**Crystals that contain aluminium: calculated elastic constant C44 and minimum optical phonon frequency**

Using MACE-MPA-0 as implemented in MACE 0.3.16, we computed the elastic constant C44 and minimum optical phonon frequency of 6 crystals that contain aluminium. The table below summarizes these values. The mean atomic mass listed here is fixed by the formula and is therefore not an outcome of the calculations.

```
crystal    structure  mean atomic mass (u)  C44 (GPa)  min. optical phonon at Γ (cm⁻¹)
YAl2BO6          R32                    25        2.6                             -113
Al2In5Sb7        R3m                   106       15.7                               20
AlIn2Bi3        P3m1                   147       10.2                               25
Al6As3P2N       P3m1                    39       34.9                               50
AlGa3SbP3       P3m1                    56       32.3                               51
Al4Sb3P        P-43m                    63       37.3                               72
```

The minimum optical phonon frequency ranges from -113 cm⁻¹ for YAl2BO6 up to 72 cm⁻¹ for Al4Sb3P. As a rule, though not without exceptions, a higher minimum optical phonon frequency goes along with a higher elastic constant C44 in this set.

Compare AlIn2Bi3 with Al2In5Sb7. The minimum optical phonon frequency is higher for AlIn2Bi3 (25 cm⁻¹ against 20 cm⁻¹), but the elastic constant C44 of AlIn2Bi3 is lower (10.2 GPa against 15.7 GPa). For the 3 crystals that contain phosphorus, the mean minimum optical phonon frequency comes to 58 cm⁻¹, against -23 cm⁻¹ for all others. In the phonon table, negative frequencies stand for imaginary modes, which indicate that the structure is not stable in this form.